Data set of crystals that contain lutetium: effective electron mass and minimum direct gap

For 15 crystals that contain lutetium we calculated the effective electron mass and minimum direct gap with PBE, using GPAW, and collected the results in the table below. Before these calculations, all structures had been relaxed with PBEsol. The mean atomic mass is included for reference. It follows from the formula and involves no calculation of the crystal. These results do not establish that every crystal in the set can be made, and some of them exist only on paper.

```
crystal             electron mass (mₑ)  minimum direct gap (eV)  mean atomic mass (u)
LuYSc2O6 (P4/mmm)                 0.54                      2.5                  45.0
Lu2AsN (P3m1)                     0.27                      1.0                 109.7
LuAlGa2O6 (R3)                    0.33                      3.3                  43.7
Lu2ScAlO6 (P4/mmm)                0.47                      2.7                  51.8
LuAlO3 (P-3m1)                    0.37                      3.2                  50.0
LaLuAl2O6 (Fm-3m)                 0.49                      3.3                  46.4
LuPO4 (P6_222)                    0.53                      5.4                  45.0
LuScO3 (P-3m1)                    1.18                      4.0                  53.6
La2LuYO6 (P3m1)                   1.09                      4.2                  63.8
LuTaGe2O6 (Fm-3m)                 0.28                      1.2                  59.7
LaLuAl2O6 (I-42m)                 0.73                      3.9                  46.4
LuAl2BiO6 (P4/mmm)                0.33                      2.9                  53.4
LuYO3 (P-3m1)                     0.84                      4.3                  62.4
Lu2Hf2O7 (Fd-3m)                  0.53                      2.6                  74.4
LuYH6O6 (P-6)                     0.52                      3.9                  26.1
```

The largest minimum direct gap here is that of LuPO4, 5.4 eV, and the smallest is that of Lu2AsN, 1.0 eV. Across the table, a larger minimum direct gap tends to go with a larger effective electron mass. LuAlGa2O6 and LuYSc2O6 are an example where the tendency fails: the minimum direct gap of LuAlGa2O6 is larger (3.3 eV against 2.5 eV), and still its effective electron mass, 0.33 mₑ, is smaller than the 0.54 mₑ found for LuYSc2O6.